Computed density of states near the Fermi level and distance to the site's neighbours of point defects in crystals that contain zirconium

Below are 11 point defects in crystals that contain zirconium. For each, the density of states near the Fermi level and distance to the site's neighbours were calculated with r2SCAN, using GPAW.

```
crystal     crystal structure                      defect  DOS within 0.4 eV of the Fermi level (states/eV per atom)  mean distance to neighbours (Å)
Zr4Ti4N5                P-4m2                       20% C                                                      0.547                           2.2218
ZrTi2N3                 P-3m1                      25% Nb                                                      0.401                           2.2396
Zr2HfN3                I4/mmm                     16.7% C                                                      0.282                           2.2898
Zr2N                   rutile                       25% O                                                      0.447                           2.2903
ZrC                 rock salt                      25% Ta                                                      0.193                           2.3189
ZrNbC2                   R-3m                      25% Sc                                                      0.280                           2.3282
ZrHf2TiN4                P2/m                       25% O                                                      0.339                           2.3479
Zr2HfTiSi4                 Pm                      25% Nb                                                      0.336                           2.7140
ZrGa3                  I4/mmm                    16.7% Al                                                      0.284                           2.9033
ZrAl3                  I4/mmm                    16.7% Ga                                                      0.248                           2.9293
ZrV2              cubic Laves  Hf-doped, cell of 24 atoms                                                      1.991                           3.0542
```

Knowing the density of states near the Fermi level of a crystal in this table does not tell us much about its distance to the site's neighbours. At the top of the range lies Hf-doped ZrV2, with a density of states near the Fermi level of 1.991 states/eV per atom. At the bottom lies ZrC with 25% Ta, with 0.193 states/eV per atom.